The following table contains the calculated mean nearest-neighbour distance and maximum zone-centre phonon frequency without LO shift for 14 crystals that contain oxygen. All values were obtained with SevenNet-l3i5 in SevenNet.

```
crystal             mean nearest-neighbour distance (Å)  max. phonon at Γ, no LO shift (cm⁻¹)
Zr3Hf3O2 (C2)                                    2.2549                                 329.5
Zr4HfO10 (I4/m)                                  2.2135                                 623.4
ZrNbGe2O6 (P4/mmm)                               2.1624                                 742.4
MgZn2SnO4 (C2/m)                                 2.1370                                 452.9
Y5ScTa2O14 (C2/m)                                2.1004                                 916.3
MgGe2TeO6 (Fm-3m)                                2.0923                                 865.4
BaHfTi2O6 (R32)                                  2.0336                                 559.4
LaTiAl2O6 (P4/mmm)                               1.9865                                 918.4
HfTi2WO8 (Imm2)                                  1.9753                                 720.6
LaYAl2O6 (Pm)                                    1.9644                                 833.0
ScZn2Al3O8 (Cm)                                  1.9155                                 700.2
Sc2ZrSiO7 (Cm)                                   1.8460                                 990.4
SrAgCO3F (P-6m2)                                 1.8191                                1350.1
NaO3 (I4/mcm)                                    1.6741                                1080.2
```

A tendency was seen for the maximum zone-centre phonon frequency without LO shift to be lower in crystals with a larger mean nearest-neighbour distance. For Y5ScTa2O14 and ScZn2Al3O8, the relation was reversed: Y5ScTa2O14 had the larger mean nearest-neighbour distance (2.1004 Å, compared with 1.9155 Å), yet its maximum zone-centre phonon frequency without LO shift (916.3 cm⁻¹) was higher than that of ScZn2Al3O8 (700.2 cm⁻¹). An additional deviation was observed between ZrNbGe2O6 and BaHfTi2O6. Compared with BaHfTi2O6, ZrNbGe2O6 showed a larger mean nearest-neighbour distance (2.1624 Å against 2.0336 Å), while its maximum zone-centre phonon frequency without LO shift was higher (742.4 cm⁻¹ against 559.4 cm⁻¹). Whether all of these crystals can actually be made was not addressed by the calculations, and some of them exist only on paper.